The table below lists the defect formation energy and maximum shift of a host atom of 9 point defects in crystals that contain aluminium, as calculated with MACE-MPA-0 in MACE 0.3.16.

| crystal | crystal structure | defect | defect formation energy (eV) | max. shift of a host atom (Å) |
|---|---|---|---|---|
| Al10Co3PtRh | Pm | Co vacancy (next to 8 Al, 1 Co and 1 Rh), cell of 29 atoms | 1.7 | 0.086 |
| Al3InN4 | Pm-3m | Al-on-In antisite, cell of 32 atoms | -4.8 | 0.108 |
| AlGa2N3 | Cm | Ga vacancy (site 1 of 4), cell of 23 atoms | 6.9 | 0.200 |
| LuAl8Cu4 | I4/mmm | Lu-on-Cu antisite, cell of 26 atoms | 2.1 | 0.210 |
| Al2GaInO6 | R3 | Al-on-In antisite, cell of 40 atoms | -3.4 | 0.241 |
| Al2CS | R3m | Al vacancy (3-fold site), cell of 27 atoms | 4.8 | 0.274 |
| BaAl4 | Immm | Al vacancy (5-fold site), −3% biaxial strain in the (100) plane, cell of 24 atoms | 0.8 | 0.342 |
| Al2GaInSe6 | R3 | H interstitial, cell of 31 atoms | 0.2 | 0.352 |
| GaAlAs2 | P3m1 | Al interstitial, −0.8% biaxial strain in the (0001) plane, cell of 37 atoms | 1.5 | 2.543 |

In these data, knowledge of the maximum shift of a host atom gives little indication of the defect formation energy. Of the crystals listed, the Ga vacancy in AlGa2N3 has the highest defect formation energy, at 6.9 eV, and the Al-on-In antisite in Al3InN4 the lowest defect formation energy, at -4.8 eV. Only neutral defects are treated here, and their energies are referenced to the pure elements with which atoms are exchanged.